Here are calculated entropy at 298 K, lattice parameter c and elastic constant C13 for 10 crystals of space group I-42d that contain nitrogen. The calculations were done with PET-OMAD-S in UPET.

| crystal | entropy at 298 K (J/(K·mol of atoms)) | c (Å) | C13 (GPa) |
|---|---|---|---|
| NaPN2 | 14 | 6.991 | 102.8 |
| LiPN2 | 10 | 7.239 | 113.4 |
| InBN2 | 13 | 7.535 | 181.2 |
| CuPN2 | 16 | 7.765 | 174.7 |
| MgGeN2 | 15 | 8.550 | 131.6 |
| GaAlN2 | 14 | 8.886 | 145.3 |
| TiAlN2 | 14 | 8.913 | 162.3 |
| InAlN2 | 17 | 9.219 | 133.1 |
| GaInN2 | 20 | 9.368 | 124.2 |
| ScInN2 | 20 | 9.849 | 119.8 |

For the crystals that contain indium, 4 in all, the entropy at 298 K averages 18 J/(K·mol of atoms). For the remaining ones it averages 14 J/(K·mol of atoms). On the whole, lattice parameter c rises with entropy at 298 K in this table, with some exceptions. One case against the trend: for CuPN2 the entropy at 298 K is 16 J/(K·mol of atoms) and the lattice parameter c is 7.765 Å, for TiAlN2 the entropy at 298 K is 14 J/(K·mol of atoms) and the lattice parameter c is 8.913 Å. The higher entropy at 298 K here comes with the smaller lattice parameter c.